The table lists 15 crystals of space group P-6 together with their net spin moment per atom, formation energy and volume per atom, as calculated with PBE+U in VASP 6.6.1. The mean atomic mass is given by the formula of each crystal and is not an output of the calculations.

```json
[
  {"crystal": "SrCa2Fe6O12", "net moment per atom (μB)": 0.000, "formation energy (eV/atom)": -2.16, "mean atomic mass (u)": 33.09, "volume per atom (Å³)": 11.26},
  {"crystal": "Gd2Ni12As7", "net moment per atom (μB)": 0.000, "formation energy (eV/atom)": -0.52, "mean atomic mass (u)": 73.49, "volume per atom (Å³)": 13.94},
  {"crystal": "BaCa2Fe6O12", "net moment per atom (μB)": 0.000, "formation energy (eV/atom)": -2.15, "mean atomic mass (u)": 35.45, "volume per atom (Å³)": 11.47},
  {"crystal": "Gd2Ni12P7", "net moment per atom (μB)": 0.001, "formation energy (eV/atom)": -0.76, "mean atomic mass (u)": 58.84, "volume per atom (Å³)": 12.51},
  {"crystal": "Gd2Ni12As4P3", "net moment per atom (μB)": 0.001, "formation energy (eV/atom)": -0.62, "mean atomic mass (u)": 67.21, "volume per atom (Å³)": 13.36},
  {"crystal": "Eu2Ni12P7", "net moment per atom (μB)": 0.002, "formation energy (eV/atom)": -0.66, "mean atomic mass (u)": 58.34, "volume per atom (Å³)": 12.75},
  {"crystal": "LiMnBO3", "net moment per atom (μB)": 0.278, "formation energy (eV/atom)": -2.52, "mean atomic mass (u)": 20.11, "volume per atom (Å³)": 10.45},
  {"crystal": "Ba6EuCl2F12", "net moment per atom (μB)": 0.333, "formation energy (eV/atom)": -4.03, "mean atomic mass (u)": 60.71, "volume per atom (Å³)": 19.57},
  {"crystal": "Ba2Mn5Ge3O18", "net moment per atom (μB)": 0.536, "formation energy (eV/atom)": -2.06, "mean atomic mass (u)": 37.69, "volume per atom (Å³)": 14.96},
  {"crystal": "Gd2Mn9Cr3As7", "net moment per atom (μB)": 0.547, "formation energy (eV/atom)": -0.32, "mean atomic mass (u)": 70.92, "volume per atom (Å³)": 14.93},
  {"crystal": "Gd2Mn12As7", "net moment per atom (μB)": 0.647, "formation energy (eV/atom)": -0.36, "mean atomic mass (u)": 71.34, "volume per atom (Å³)": 14.81},
  {"crystal": "Eu2Ag12As7", "net moment per atom (μB)": 0.662, "formation energy (eV/atom)": -0.15, "mean atomic mass (u)": 101.09, "volume per atom (Å³)": 20.56},
  {"crystal": "Eu2Co3Cu9As7", "net moment per atom (μB)": 0.690, "formation energy (eV/atom)": -0.20, "mean atomic mass (u)": 75.10, "volume per atom (Å³)": 15.35},
  {"crystal": "Gd2Fe3Cu9Sb7", "net moment per atom (μB)": 1.018, "formation energy (eV/atom)": -0.06, "mean atomic mass (u)": 90.77, "volume per atom (Å³)": 18.10},
  {"crystal": "Gd5Ni9As4P3", "net moment per atom (μB)": 1.680, "formation energy (eV/atom)": -0.84, "mean atomic mass (u)": 81.29, "volume per atom (Å³)": 15.96}
]
```

On the whole, the volume per atom follows the net spin moment per atom upward, although some crystals may not fit the trend. A case that breaks the pattern is LiMnBO3 next to Gd2Ni12As7. Its net spin moment per atom is larger, 0.278 μB compared with 0.000 μB, and still its volume per atom is smaller, 10.45 Å³ compared with 13.94 Å³.